Crystals of four elements: computed band gaps

For 17 crystals of four elements, band gaps were calculated with PW91 in GPAW. The table sums up what came out. Structural relaxation was done separately and earlier, with PBE. The mean atomic mass in the table is not a calculated result. It follows directly from the formula.

| crystal | structure | mean atomic mass (u) | band gap (eV) |
|---|---|---|---|
| BaSnAsI | Pmm2 | 114 | 0.000 |
| Co2NiPdPt2 | C2/m | 112 | 0.000 |
| BaAg2SnSe4 | I222 | 98 | 0.174 |
| HfMnIn2Si2 | P-3m1 | 87 | 0.000 |
| SnBiSbS4 | I-4m2 | 83 | 0.000 |
| MnGaCu2Se4 | I-4 | 71 | 0.000 |
| ZrTiPb2O6 | P4mm | 65 | 2.427 |
| AlGaIn2P4 | Pmm2 | 56 | 1.131 |
| AlGa2InP4 | Cm | 51 | 1.016 |
| NbAl8CuRh2 | Cmmm | 48 | 0.000 |
| AlGaIn2N4 | Aem2 | 48 | 0.831 |
| ZrTiSn2O6 | P4mm | 47 | 1.628 |
| TiMoCS | P-6m2 | 47 | 0.000 |
| BaCaZr2O6 | Imm2 | 46 | 3.680 |
| ScZr2TaO8 | I-4 | 45 | 3.639 |
| Li2TaCo3O8 | R-3m | 36 | 0.954 |
| Al3As2PO12 | C2 | 25 | 4.141 |

In most cases a larger band gap goes along with a lower mean atomic mass. Compare ZrTiPb2O6 with TiMoCS: ZrTiPb2O6 has the larger band gap, 2.427 eV against 0.000 eV, and still its mean atomic mass is higher, 65 u against 47 u. Averaged over the 6 crystals that contain oxygen, the band gap is 2.745 eV. The others average 0.287 eV.